Calculated with PET-OMat-S+D3(BJ) in UPET, the distance to the site's neighbours and change in volume per atom of 12 point defects in crystals that contain phosphorus are collected in the table below.

| crystal | crystal structure | defect | mean distance to neighbours (Å) | change in volume (%) |
|---|---|---|---|---|
| Li2TaPO6 | R3 | Ru-doped, cell of 40 atoms | 1.914 | 3.485 |
| AlB3P4 | P-4m2 | 12.5% Se | 2.126 | 2.694 |
| Al2PN | P3m1 | Cd-doped, −2% biaxial strain in the (0001) plane, cell of 36 atoms | 2.191 | 1.591 |
| GaAlP2 | P-4m2 | Si-doped, cell of 32 atoms | 2.277 | -0.858 |
| FePS | P2_1/c | Os-doped, cell of 36 atoms | 2.310 | 1.655 |
| AlInP2 | P3m1 | 25% Zn | 2.388 | -0.063 |
| Li3PSeS3 | Cm | Cl-doped, cell of 64 atoms | 2.428 | 0.176 |
| In5As4P | Cm | 10% Zn | 2.441 | -2.763 |
| GaInP2 | P3m1 | 11.1% Cd | 2.557 | 1.029 |
| Al2AsP | R3m | Sn-doped, cell of 28 atoms | 2.562 | 1.464 |
| Au2P3 | C2/m | 8.33% Te | 2.575 | 4.849 |
| Ga2In3P5 | I-4m2 | 20% Te | 2.809 | 9.419 |

Change in volume per atom ranges from -2.763 % for In5As4P with 10% Zn to 9.419 % for Ga2In3P5 with 20% Te. For this set of crystals, change in volume per atom and distance to the site's neighbours vary without any clear connection.